## Table of formation energy, mean nearest-neighbour distance and band gap for crystals that contain carbon

Below are formation energy, mean nearest-neighbour distance and band gap of 16 crystals that contain carbon, all computed with r2SCAN+D3(BJ) using the unnamed code.

| crystal | structure | formation energy (eV/atom) | mean nearest-neighbour distance (Å) | band gap (eV) |
|---|---|---|---|---|
| In4TeSeC2 | R3m | 0.2944 | 2.3358 | 0.000 |
| TiV2C2 | R-3m | -0.7905 | 2.0288 | 0.000 |
| TiNbPC | P4/mmm | -0.6855 | 2.3372 | 0.000 |
| Se3C4N5 | P-1 | 0.4640 | 1.4754 | 0.000 |
| NbMo3C2N2 | P3m1 | -0.4789 | 2.1625 | 0.000 |
| TiNbAsC | P4/mmm | -0.3447 | 2.3857 | 0.000 |
| PdH12C12N2Cl4 | P-1 | -0.2443 | 1.2959 | 1.387 |
| PH2SeC8F3 | P-1 | -0.3037 | 1.3473 | 1.511 |
| H6Se4C13 | P-1 | 0.1844 | 1.3092 | 1.744 |
| C5Cl4 | P2_1/c | -0.0830 | 1.5358 | 2.319 |
| SiC | R3m | -0.3786 | 1.8788 | 2.360 |
| ZnH10C10N2Cl4 | P2_1/c | -0.3545 | 1.3103 | 2.454 |
| AuC2N3 | Cmcm | 0.3889 | 1.3140 | 2.516 |
| H6C8O | P2_1 | -0.1311 | 1.1728 | 2.949 |
| H8C16O3 | P2_12_12_1 | -0.1059 | 1.1956 | 3.091 |
| H16C11O2 | P-1 | -0.1956 | 1.1510 | 3.147 |

Values of mean nearest-neighbour distance run from 1.1510 Å (H16C11O2) up to 2.3857 Å (TiNbAsC). Crystals whose mean nearest-neighbour distance is larger tend to have a smaller band gap. This does not hold for SiC and PdH12C12N2Cl4. Although SiC has the larger mean nearest-neighbour distance (1.8788 Å against 1.2959 Å), its band gap of 2.360 eV is larger than the 1.387 eV of PdH12C12N2Cl4.